### Films that contain titanium: mean nearest-neighbour distance and work function

The table lists mean nearest-neighbour distance and work function for 10 films that contain titanium. All values were calculated with PBE in GPAW.

| crystal | crystal structure | film | mean nearest-neighbour distance (Å) | work function (eV) |
|---|---|---|---|---|
| TiVSi4(110) | F222 | 4.1 Å | 2.4977 | 3.967 |
| Ti2AlCu(110) | Pmmm | 7.0 Å | 2.6765 | 4.270 |
| TiTaO4(100) | I-4m2 | 5.9 Å | 1.9180 | 3.473 |
| Ti3Ta2NbC6(100) | C2/m | 4.7 Å | 2.1472 | 4.015 |
| HfTi2C3(10-10) | P-3m1 | 5.5 Å | 2.0244 | 4.177 |
| TiAlAs(010) | Fdd2 | 8.9 Å | 2.6103 | 3.803 |
| TiVGe2(100) | Immm | 3.6 Å | 2.5322 | 3.677 |
| TiVSi3Ge(100) | C2 | 6.3 Å | 2.5216 | 4.278 |
| ZrTiSi2(010) | P2_1/m | 5.6 Å | 2.5073 | 3.895 |
| HfTi2NbSi4(010) | – | 10 Å, Nb at the surface | 2.5059 | 4.094 |

Sorting by mean nearest-neighbour distance does not bring out any clear order in work function. Of all entries, Ti2AlCu(110) shows the largest mean nearest-neighbour distance (2.6765 Å) and TiTaO4(100) the smallest (1.9180 Å).